**Band gap and effective hole mass for a set of crystals that contain tin**

Calculations with optB86b-vdW in VASP gave the band gap and effective hole mass of 11 crystals that contain tin, which are collected in this table. Before these calculations, all structures had been relaxed with r2SCAN. The mean atomic mass was obtained from the formula of each crystal, not from the calculations.

\begin{tabular}{lrrrr}
\hline
crystal & structure & band gap (eV) & mean atomic mass (u) & hole mass (mₑ) \\
\hline
CsSnI2Br & P4/mmm & 0.374 & 117.06 & 0.04 \\
CsSnBr3 & cubic perovskite & 0.549 & 98.27 & 0.06 \\
SnTe & P6\_3/mmc & 0.434 & 123.16 & 0.10 \\
Si4Ge5Sn & I-4 & 0.546 & 59.42 & 0.12 \\
GeSn2Te2Se & P3m1 & 0.374 & 107.37 & 0.26 \\
IrSnSe & P2\_1/c & 0.466 & 129.97 & 0.33 \\
Si5SnC6 & P3m1 & 0.955 & 27.60 & 0.62 \\
Ti2SnPb3O9 & Cm & 2.338 & 65.34 & 0.66 \\
HfSnO4 & R-3m & 2.389 & 60.20 & 1.12 \\
Si2GeSnO8 & Cmm2 & 2.599 & 31.29 & 1.40 \\
SiSn3O8 & P2/m & 1.524 & 42.68 & 1.59 \\
\hline
\end{tabular}

A mean band gap of 2.212 eV was found for the 4 crystals that contain oxygen, compared with 0.528 eV for the remaining ones. Where the effective hole mass was larger, the band gap was usually larger too. GeSn2Te2Se and CsSnBr3 went against this. With an effective hole mass of 0.26 mₑ, GeSn2Te2Se exceeded CsSnBr3, at 0.06 mₑ, yet the band gap of GeSn2Te2Se was 0.374 eV and thus smaller than the 0.549 eV of CsSnBr3. The values for SiSn3O8 and HfSnO4 did not follow the tendency either. The effective hole mass was 1.59 mₑ for SiSn3O8 and 1.12 mₑ for HfSnO4, so it was larger for SiSn3O8, and yet the band gap of SiSn3O8, at 1.524 eV, was smaller than the 2.389 eV of HfSnO4. Not all of the crystals here are known to be makeable. Calculations of this kind did not decide this, and some exist only on paper.